The table below lists the quasiparticle mass enhancement and maximum instantaneous d-shell moment of 19 crystals of three elements, as calculated with PBEsol+DMFT in w2dynamics 1.1.5 on the bands of Quantum ESPRESSO 7.5. Prior to these calculations, all structures were relaxed with PBEsol. The DMFT results are for the paramagnetic state at 600 K. The mean atomic mass given in the table is not a result of the calculations but follows directly from the formula.

```
crystal          structure  mean atomic mass (u)  mass enhancement  max. instantaneous moment of a d shell (μB)
MnFeIr6             P4/mmm                 158.0              1.66                                        2.349
CsFeSb              P4/nmm                 103.5              3.05                                        2.292
CsVSb               P4/nmm                 101.9              2.44                                        2.289
Mn4Si3Ge                R3                  47.1              1.90                                        2.015
VGaCo2               Pm-3m                  59.6              1.69                                        1.868
CoNiPt4             P4/nmm                 149.7              2.09                                        1.799
BaMoO3    cubic perovskite                  56.3              1.49                                        1.775
NbVN2                 P3m1                  43.0              1.30                                        1.762
BaRuO3    cubic perovskite                  57.3              2.11                                        1.751
HfTiCu3               P4mm                  83.4              1.23                                        1.692
NbGaN2                P3m1                  47.7              1.10                                        1.631
Ti3FeS6                R-3                  39.2              1.32                                        1.630
GaRu3Ge2            P6/mmm                  86.4              1.33                                        1.498
NbSi3O8               Cmmm                  25.4              1.21                                        1.471
LaCo2Ge2            I4/mmm                  80.4              1.39                                        1.434
Li2GaRh              F-43m                  46.6              1.05                                        1.087
MgNi2Te3            P6_322                  87.4              1.51                                        0.995
MgNi5Te6             P-31m                  90.3              1.40                                        0.991
Zn3CuS4              P-43m                  48.5              1.02                                        0.458
```

The table shows a broad tendency for the quasiparticle mass enhancement to follow the maximum instantaneous d-shell moment: where the maximum instantaneous d-shell moment is larger, the quasiparticle mass enhancement is usually larger too. HfTiCu3 departs from this tendency. Its maximum instantaneous d-shell moment is larger than that of MgNi2Te3 (1.692 μB against 0.995 μB), yet its quasiparticle mass enhancement is smaller (1.23 against 1.51).